## Band gap, formation energy and volume per atom of crystals that contain calcium

Calculations with PBE+D3(BJ) in CP2K 2026.2 give the band gap, formation energy and volume per atom shown here. The set holds 10 crystals that contain calcium. Mean atomic mass needs no calculation. The formula alone gives it.

| crystal | structure | mean atomic mass (u) | band gap (eV) | formation energy (eV/atom) | volume per atom (Å³) |
|---|---|---|---|---|---|
| CaTe3 | P4/mmm | 106 | 0.0 | -0.78 | 31.8 |
| CaS3 | Pmm2 | 34 | 0.0 | -1.02 | 20.8 |
| CaIn2Si2 | P4mm | 65 | 0.0 | 0.11 | 27.4 |
| CaCdSn | P-62m | 90 | 0.0 | -0.54 | 26.1 |
| SrCaPI | Pmm2 | 71 | 0.7 | -1.17 | 41.4 |
| Ca2SnPbO6 | C2/m | 50 | 1.1 | -2.02 | 13.6 |
| Ca2TeSe | P4/nmm | 72 | 1.5 | -1.91 | 28.4 |
| Ca2TeSe | P4/mmm | 72 | 1.6 | -1.91 | 28.4 |
| Ca2GeO4 | P2_1/c | 31 | 3.9 | -2.58 | 14.4 |
| Ca2SiO4 | P2_1/c | 25 | 4.8 | -3.13 | 13.6 |

The 3 crystals that contain oxygen have a mean volume per atom of 13.9 Å³. The others average 29.2 Å³. Volume per atom and mean atomic mass tend to move together. Where the volume per atom is larger, the mean atomic mass is mostly higher. One exception is SrCaPI compared with CaCdSn. The volume per atom of SrCaPI is larger (41.4 Å³ against 26.1 Å³). Its mean atomic mass, 71 u, is still lower than the 90 u of CaCdSn.

A known pattern: band gaps from PBE+D3(BJ) are usually smaller than in measurements.